Minimum direct gaps across crystals that contain silver

We calculated the minimum direct gaps of 6 crystals that contain silver with DD-r2SCANH, using the unnamed code, and collected the results in the table below. The structures come from an earlier relaxation with HSE06. Unlike the other columns, the mean atomic mass needs no calculation. The formula gives it.

\begin{tabular}{lrrr}
\hline
crystal & structure & mean atomic mass (u) & minimum direct gap (eV) \\
\hline
LiAgB2Se4 & I-4 & 56.5 & 3.26 \\
LiAgB2Te4 & I-4 & 80.9 & 2.25 \\
InAgGeSe4 & I-4 & 87.3 & 2.14 \\
LiAgB2O4 & I-4 & 25.1 & 6.86 \\
AgGaS2 & I-42d & 60.4 & 2.61 \\
LiAgB2S4 & I-4 & 33.1 & 3.83 \\
\hline
\end{tabular}

The ranks by mean atomic mass mirror the ranks by minimum direct gap. First becomes last, and so on, without exception. The range of minimum direct gap runs from 2.14 eV for InAgGeSe4 up to 6.86 eV for LiAgB2O4.